Calculated here with PET-MAD-S 1.6 in UPET 0.3.1: distance to the site's neighbours, substitution energy and change in volume per atom of 16 magnesium-doped crystals, one row per crystal.

```
crystal     crystal structure                      defect  mean distance to neighbours (Å)  substitution energy (eV)  change in volume (%)
Sc3GaInN5                  Cm  Mg-doped, cell of 30 atoms                             2.25                      3.01                  -0.7
In2Pt            antifluorite  Mg-doped, cell of 24 atoms                             2.77                     -0.33                  -0.5
ZnAgPt2                P4/mmm  Mg-doped, cell of 32 atoms                             2.85                     -1.91                  -0.3
InAgO2                   R-3m  Mg-doped, cell of 28 atoms                             1.92                     -2.34                  -0.2
Ag                        fcc  Mg-doped, cell of 27 atoms                             2.91                     -0.53                   0.1
ScAl2             cubic Laves  Mg-doped, cell of 24 atoms                             3.17                      1.36                   0.1
Ti3In                P6_3/mmc  Mg-doped, cell of 24 atoms                             2.95                      1.63                   0.2
Ti3Pt                   Pm-3n  Mg-doped, cell of 32 atoms                             2.93                      0.91                   0.2
AlN                 rock salt  Mg-doped, cell of 32 atoms                             2.10                      1.59                   0.3
Ba3SrS4                 Pm-3m  Mg-doped, cell of 32 atoms                             3.12                      2.69                   0.3
LaAg2                    Imma  Mg-doped, cell of 24 atoms                             3.18                      0.18                   0.4
Ru                        hcp  Mg-doped, cell of 36 atoms                             2.71                      0.30                   0.4
NaLiAl2O4                  Pc  Mg-doped, cell of 32 atoms                             2.05                      1.15                   0.4
GaIn2Sb2As                 Cm  Mg-doped, cell of 36 atoms                             2.71                     -0.03                   0.7
AlGa2As3                I-4m2  Mg-doped, cell of 30 atoms                             2.56                      0.46                   0.9
Ga3AlN4                 P-43m  Mg-doped, cell of 32 atoms                             2.05                      2.74                   1.6
```

Looking down the substitution energy column, the values run from -2.34 eV for Mg-doped InAgO2 to 3.01 eV for Mg-doped Sc3GaInN5. No clear relation between substitution energy and change in volume per atom shows up in this table.

Mean substitution energy: -1.15 eV for the 4 crystals that contain silver, 1.29 eV for all others. Mg-doped Ba3SrS4 and Mg-doped Ga3AlN4 have nearly the same substitution energy (2.69 eV and 2.74 eV), but their change in volume per atom differs clearly: 0.3 % against 1.6 %. For the defect energies, atoms are exchanged with the pure elements and the defects are neutral.